### Table of formation energy and band gap: crystals that contain fluorine

Calculated with PBE in VASP, the formation energy and band gap of 12 crystals that contain fluorine are listed here. Calculations of this kind do not establish that all of these crystals can be made. Some exist only on paper.

```
crystal      structure  formation energy (eV/atom)  band gap (eV)
BeF2            rutile                     -2.9514           8.70
BaSrF4          Pmn2_1                     -3.8462           6.77
BaNaGaF6          P312                     -3.1166           5.98
LaF3          P6_3/mmc                     -4.1470           5.87
Ca3CdF8          Pm-3m                     -3.4922           4.92
MgCd3F8           Immm                     -2.5003           3.39
Cd2PbF6         I4/mmm                     -2.2362           2.59
BaSrZn2N2F2     P2_1/m                     -1.4972           1.35
MgCoF4            Cmmm                     -2.6346           0.55
MnZnCo2F8           Pm                     -2.0293           0.48
Ag2ClF            R-3m                     -0.6970           0.00
Sb2AsPF           C2/m                     -0.4646           0.00
```

Where the band gap is larger, the formation energy is mostly lower. The tendency fails for BeF2 and LaF3: band gap 8.70 eV against 5.87 eV, formation energy -2.9514 eV/atom against -4.1470 eV/atom. The crystal with the larger band gap, BeF2, has the higher formation energy.